**Crystals that contain oxygen: mean nearest-neighbour distance, density and band gap**

Each row is one of 6 crystals that contain oxygen. The columns hold mean nearest-neighbour distance, density and band gap. The values come from PBEsol calculations run in Quantum ESPRESSO 7.5.

```
crystal     structure  mean nearest-neighbour distance (Å)  density (g/cm³)  band gap (eV)
HfTa2O6        I4/mmm                               2.1479            11.41           0.00
CuO         rock salt                               2.0887             7.25           0.00
CdFeTeO          Pmmm                               2.5556             7.18           0.00
ScBiO3       P6_3/mmc                               2.2259             6.67           1.77
Y4Zr3HfO14       R-3m                               2.1200             6.05           2.84
Ca2TaAlO6      P4/mmm                               2.0330             5.53           1.75
```

A higher density tends to go with a smaller band gap. ScBiO3 and Ca2TaAlO6 are one exception to this. The density of ScBiO3 is higher (6.67 g/cm³ against 5.53 g/cm³). Its band gap is larger (1.77 eV against 1.75 eV). Expect the PBEsol band gaps to be somewhat low. Measured gaps are usually larger.